**Table of mean nearest-neighbour distance, maximum zone-centre phonon frequency without LO shift and Poisson's ratio for crystals of space group R3**

For 11 crystals of space group R3, the mean nearest-neighbour distance, maximum zone-centre phonon frequency without LO shift and Poisson's ratio were calculated with MACE-MPA-0+D3(BJ), using MACE 0.3.16, and are given below. Unlike the other columns, the mean atomic mass followed directly from the chemical formula.

```json
[
  {"crystal": "Al3GaS6", "mean atomic mass (u)": 34, "mean nearest-neighbour distance (Å)": 2.37, "max. phonon at Γ, no LO shift (cm⁻¹)": 389.03, "Poisson's ratio": 0.316},
  {"crystal": "Sc2AlGaO6", "mean atomic mass (u)": 28, "mean nearest-neighbour distance (Å)": 1.95, "max. phonon at Γ, no LO shift (cm⁻¹)": 671.34, "Poisson's ratio": 0.295},
  {"crystal": "Al2GaInSe6", "mean atomic mass (u)": 71, "mean nearest-neighbour distance (Å)": 2.53, "max. phonon at Γ, no LO shift (cm⁻¹)": 275.44, "Poisson's ratio": 0.347},
  {"crystal": "ScAlIn2O6", "mean atomic mass (u)": 40, "mean nearest-neighbour distance (Å)": 1.99, "max. phonon at Γ, no LO shift (cm⁻¹)": 634.50, "Poisson's ratio": 0.297},
  {"crystal": "ScBi3O6", "mean atomic mass (u)": 77, "mean nearest-neighbour distance (Å)": 2.21, "max. phonon at Γ, no LO shift (cm⁻¹)": 552.30, "Poisson's ratio": 0.381},
  {"crystal": "CsCdP3O6", "mean atomic mass (u)": 39, "mean nearest-neighbour distance (Å)": 1.77, "max. phonon at Γ, no LO shift (cm⁻¹)": 1024.28, "Poisson's ratio": 0.310},
  {"crystal": "Al2GaInS6", "mean atomic mass (u)": 43, "mean nearest-neighbour distance (Å)": 2.39, "max. phonon at Γ, no LO shift (cm⁻¹)": 366.39, "Poisson's ratio": 0.328},
  {"crystal": "Al2GaInO6", "mean atomic mass (u)": 33, "mean nearest-neighbour distance (Å)": 1.91, "max. phonon at Γ, no LO shift (cm⁻¹)": 692.97, "Poisson's ratio": 0.279},
  {"crystal": "ZnCdSn2O6", "mean atomic mass (u)": 51, "mean nearest-neighbour distance (Å)": 2.08, "max. phonon at Γ, no LO shift (cm⁻¹)": 602.65, "Poisson's ratio": 0.363},
  {"crystal": "AlGaIn2O6", "mean atomic mass (u)": 42, "mean nearest-neighbour distance (Å)": 1.96, "max. phonon at Γ, no LO shift (cm⁻¹)": 646.01, "Poisson's ratio": 0.291},
  {"crystal": "Li2SnTeO6", "mean atomic mass (u)": 36, "mean nearest-neighbour distance (Å)": 1.96, "max. phonon at Γ, no LO shift (cm⁻¹)": 730.06, "Poisson's ratio": 0.242}
]
```

The mean atomic mass tended to follow the Poisson's ratio. Crystals whose Poisson's ratio was higher generally showed a higher mean atomic mass. Al3GaS6 and AlGaIn2O6 went against this. With a Poisson's ratio of 0.316, Al3GaS6 exceeded AlGaIn2O6, at 0.291, yet the mean atomic mass of Al3GaS6 was 34 u and thus lower than the 42 u of AlGaIn2O6. For Al2GaInO6 0.279, Al2GaInS6 0.328, Al2GaInSe6 0.347, where only one element moved down its group, the Poisson's ratio increased step by step.